Band gap and effective electron mass of crystals of space group Pmmm

The table below lists the band gap and effective electron mass of 10 crystals of space group Pmmm. All values were calculated with mBJ using VASP. Before these calculations, the structures had been relaxed with another method, PBE.

```
crystal,band gap (eV),electron mass (mₑ)
GeSn3O8,2.04,0.24
SiGeSn2O8,2.52,0.28
SiGe2SnO8,3.06,0.30
Si2GeSnO8,3.42,0.35
HfSi2SnO8,3.33,0.39
NaLi3H4,5.65,0.54
ZrHfTiGeO8,2.89,0.56
BaSrZrTiO6,3.17,0.83
SrHfTiPbO6,3.03,1.10
TiSi2SnO8,2.38,1.12
```

- For these crystals the effective electron mass does not follow the band gap in any clear way.
- Among the crystals, 6 contain tin. Their mean band gap is 2.79 eV, against 3.69 eV for the other crystals.
- The band gap is almost the same for SiGe2SnO8 and SrHfTiPbO6, at 3.06 eV and 3.03 eV. Their effective electron masses, 0.30 mₑ and 1.10 mₑ, differ clearly.